This entry gives maximum atomic spin moment and c-axis Drude plasma energy for 14 crystals that contain platinum. The values come from PBEsol calculations in VASP.

| crystal | max. spin moment of an atom (μB) | c-axis Drude plasma energy (eV) |
|---|---|---|
| MnNiPt (P3m1) | 3.4 | 4.94 |
| LiFePt2 (P4/mmm) | 3.1 | 6.23 |
| FePt (I4_1/amd) | 2.8 | 5.68 |
| FeNiPt (P3m1) | 2.8 | 5.17 |
| FeCoPt (P3m1) | 2.7 | 5.09 |
| Fe2CoPt (I4/mmm) | 2.6 | 5.33 |
| CoCuPt2 (I-4m2) | 1.8 | 4.08 |
| AlCoPt2 (R3m) | 1.1 | 3.66 |
| NiPt (P-3m1) | 0.8 | 5.78 |
| Ni2PdPt (I-4m2) | 0.7 | 4.88 |
| Al2CoPt (P4/mmm) | 0.7 | 5.11 |
| Ni2Pt (CdI2 type) | 0.7 | 6.41 |
| Ni2Pt (I4/mmm) | 0.7 | 6.45 |
| TiAgPt2 (P4/mmm) | 0.5 | 4.35 |

For c-axis Drude plasma energy, the top value is 6.45 eV, for Ni2Pt (I4/mmm). The bottom value is 3.66 eV, for AlCoPt2. There is no clear link between c-axis Drude plasma energy and maximum atomic spin moment here. Crystals that contain cobalt number 5. On average their c-axis Drude plasma energy is 4.65 eV. For the remaining crystals it is 5.54 eV. Similar c-axis Drude plasma energy does not mean similar maximum atomic spin moment here. FeNiPt and Al2CoPt have 5.17 eV and 5.11 eV, but 2.8 μB and 0.7 μB.